**Ionisation energy and band gap for a set of films that contain magnesium**

Calculations with TASK in VASP were carried out for 9 films that contain magnesium. The table gives the resulting ionisation energy and band gap. The crystal structures were relaxed beforehand with HSE06.

```
crystal           crystal structure    film  ionisation energy (eV)  band gap (eV)
Mg2CdSe3(010)                    Cc  12.7 Å                   6.539            3.8
MgS(11-20)                 wurtzite   6.0 Å                   6.487            5.7
MgTe(11-20)               NiAs type  12.5 Å                   6.098            3.6
MgGeO3(10-11)                   R-3   8.2 Å                   5.997            4.4
MgZn2P2(11-20)                P-3m1   5.9 Å                   4.978            1.6
MgSnPbSe3(11-20)               P3m1   8.3 Å                   4.912            2.5
MgSn2Pb2Se5(010)               Imm2  12.0 Å                   4.244            1.6
Sr2MgSb2(110)                Cmc2_1   9.2 Å                   2.875            1.8
Mg3N2(10-10)               P6_3/mmc   6.0 Å                   2.784            1.5
```

There is a general tendency for the ionisation energy to be higher in crystals whose band gap is larger. Comparing Sr2MgSb2(110) with MgZn2P2(11-20) gives a counterexample. The band gap is larger for Sr2MgSb2(110) (1.8 eV against 1.6 eV), while the ionisation energy is lower (2.875 eV against 4.978 eV).